Net spin moment per atom and density of states near the Fermi level: results for crystals that contain vanadium

Calculations with LDA in Quantum ESPRESSO 7.5 gave net spin moment per atom and density of states near the Fermi level for 12 crystals that contain vanadium, as tabulated below. The calculations used structures previously relaxed with PBEsol. The mean atomic mass is not a calculated result. It follows from the formula.

| crystal | structure | mean atomic mass (u) | net moment per atom (μB) | DOS within 0.2 eV of the Fermi level (states/eV per atom) |
|---|---|---|---|---|
| VFeO4 | Cmmm | 28 | 0.26 | 0.73 |
| NbVO4 | I-4m2 | 35 | 0.30 | 0.61 |
| NbVO4 | Cmmm | 35 | 0.29 | 0.61 |
| Sr2VO4 | I4/mmm | 41 | 0.11 | 0.34 |
| Li2VSe2 | P-4m2 | 45 | 0.59 | 0.52 |
| RbVCuN2 | P-4m2 | 46 | 0.00 | 0.50 |
| VNiSi | half-Heusler | 46 | 0.27 | 1.39 |
| Ca3VAs2C | P-6m2 | 48 | 0.29 | 0.67 |
| Ba2VSbO6 | Fm-3m | 54 | 0.20 | 0.60 |
| VMnAs2 | P-3m1 | 64 | 0.63 | 0.84 |
| VNiAs2 | Pmn2_1 | 65 | 0.00 | 0.92 |
| Hf2VCN2 | I4mm | 75 | 0.00 | 0.53 |

Across these crystals, density of states near the Fermi level and net spin moment per atom vary without a clear connection. The highest density of states near the Fermi level in the table belongs to VNiSi at 1.39 states/eV per atom, the lowest to Sr2VO4 at 0.34 states/eV per atom.